## Comparing crystals of space group P3m1 that contain selenium by formation energy and lattice parameter a

Here are 16 crystals of space group P3m1 that contain selenium, each with its formation energy and lattice parameter a as calculated using rev-vdW-DF2 in VASP 6.6.1.

\begin{tabular}{lrr}
\hline
crystal & formation energy (eV/atom) & a (Å) \\
\hline
ReSnTe3Se & 0.0752 & 3.6839 \\
Ga2Ag2TeSe3 & -0.0237 & 4.0283 \\
WMoSnSe6 & -0.2585 & 3.5424 \\
VWTe3Se & -0.2763 & 3.4962 \\
Pt3ReSe7S & -0.2807 & 3.7205 \\
GeBiSb3Se7 & -0.2926 & 4.0713 \\
GaBiTeSe2 & -0.2939 & 4.0630 \\
WSn3Se5S3 & -0.3336 & 3.6873 \\
GaInTeSe & -0.3725 & 4.0732 \\
GaIn3Te2SeS & -0.3726 & 4.0998 \\
PdWSeS3 & -0.4088 & 3.3896 \\
MgGe2SnSe5 & -0.4418 & 3.9961 \\
In4Se3S & -0.5072 & 4.0134 \\
Al2TeSe & -0.5258 & 3.9361 \\
Ga3InSe4 & -0.5279 & 3.8530 \\
ZrMoTeSe3 & -0.7456 & 3.4803 \\
\hline
\end{tabular}

ReSnTe3Se has the highest formation energy in the table, 0.0752 eV/atom, and ZrMoTeSe3 the lowest formation energy, −0.7456 eV/atom. As far as this table goes, the lattice parameter a and the formation energy seem to be unrelated. ReSnTe3Se (3.6839 Å) and WSn3Se5S3 (3.6873 Å) are a near match in lattice parameter a. In formation energy, however, they stand well apart, at 0.0752 eV/atom and −0.3336 eV/atom.